Table of transverse speed of sound and volume per atom for crystals that contain zinc

This table lists the transverse speed of sound and volume per atom of 9 crystals that contain zinc, which I calculated with WC in GPAW 26.7.0.

```
crystal    structure  transverse speed of sound (km/s)  volume per atom (Å³)
ZnTe     zinc blende                               2.1                27.786
ZnTe        wurtzite                               2.0                27.777
LaZn       CsCl type                               2.0                25.154
YZn        CsCl type                               2.4                21.755
HfZn       CsCl type                               2.1                17.348
ZrZn3     Cu3Au type                               2.6                16.087
NbZn3     Cu3Au type                               3.1                14.613
VZn3      Cu3Au type                               3.1                13.385
ZnO        rock salt                               3.2                 9.708
```

Of the crystals in the table, 3 belong to the Cu3Au type. Their mean transverse speed of sound is 2.9 km/s, while the others average 2.3 km/s. On the whole, a larger volume per atom goes with a lower transverse speed of sound in this table. ZnTe (zinc blende) has a larger volume per atom than LaZn (27.786 Å³ against 25.154 Å³), yet its transverse speed of sound is higher (2.1 km/s against 2.0 km/s).